Computed effective electron mass, refractive index, static permittivity and elastic constant C44 of crystals of space group R-3m

This data set holds 12 crystals of space group R-3m with their effective electron mass, refractive index, static permittivity and elastic constant C44, all calculated with PBE using VASP 6.6.1.

| crystal | electron mass (mₑ) | long-wavelength refractive index | static relative permittivity | C44 (GPa) |
|---|---|---|---|---|
| CdSnF4 | 0.566 | 1.85 | 45.4 | 31.3 |
| NaAlO2 | 0.385 | 1.72 | 8.8 | 66.0 |
| ScAl2InN4 | 0.477 | 2.78 | 31.8 | 122.0 |
| GaAlN2 | 0.316 | 2.54 | 34.5 | 132.9 |
| SrMgS2 | 0.446 | 2.28 | 14.7 | 37.0 |
| NaInF4 | 0.557 | 1.53 | 9.5 | 30.2 |
| AlCuO2 | 0.657 | 2.35 | 9.6 | 38.0 |
| CsNaF2 | 0.442 | 1.50 | 11.4 | 15.3 |
| BaMgS2 | 0.452 | 2.36 | 18.2 | 30.5 |
| BaSrF4 | 0.500 | 1.51 | 8.4 | 28.9 |
| ScGaN2 | 0.515 | 3.01 | 52.9 | 73.9 |
| B6Sb | 0.217 | 2.91 | 9.3 | 130.8 |

Where the refractive index was higher, the elastic constant C44 was mostly higher too. Not every pair followed it. BaMgS2 had a higher refractive index than NaAlO2 (2.36 against 1.72), but an elastic constant C44 of 30.5 GPa, which was lower than the 66.0 GPa of NaAlO2. Of all entries, GaAlN2 had the highest elastic constant C44, at 132.9 GPa, and CsNaF2 the lowest, at 15.3 GPa.